Computed net spin moment per atom and density for crystals that contain oxygen

The net spin moment per atom and density of 17 crystals that contain oxygen were computed at the PBEsol level with the unnamed code. The table below gives the results.

| crystal | structure | net moment per atom (μB) | density (g/cm³) |
|---|---|---|---|
| Cu2Ag2TeO6 | C2/m | 0.00 | 6.2 |
| TiNbGe2O8 | C222 | 0.06 | 5.0 |
| Cd2MoSiO6 | Fm-3m | 0.15 | 7.0 |
| NbNiO4 | P2/c | 0.17 | 5.9 |
| RuPbO3 | Imma | 0.19 | 9.8 |
| Sr2ZrRuO6 | I4/m | 0.20 | 6.0 |
| PaBa2NdO6 | Fm-3m | 0.30 | 7.1 |
| MnCd2SiO6 | Fm-3m | 0.30 | 6.9 |
| LiCo2O3 | C2/c | 0.49 | 5.8 |
| CrSbO3 | P4mm | 0.59 | 6.4 |
| KEuHfNbO6 | F-43m | 0.70 | 7.0 |
| Ba2SrFe3O9 | P-3m1 | 0.70 | 6.5 |
| MgCo3O4 | P3m1 | 1.08 | 4.9 |
| CdCo3O4 | Pm | 1.11 | 6.2 |
| Mn2ZnO4 | I4_1/a | 1.14 | 5.4 |
| Mn3CuO4 | Fmmm | 1.26 | 5.6 |
| Gd4BiSbO4 | Pmmn | 2.78 | 8.5 |

Gd4BiSbO4 had the largest net spin moment per atom, at 2.78 μB, and Cu2Ag2TeO6 the smallest, at 0.00 μB. In this set, the net spin moment per atom did not follow the density in any clear way.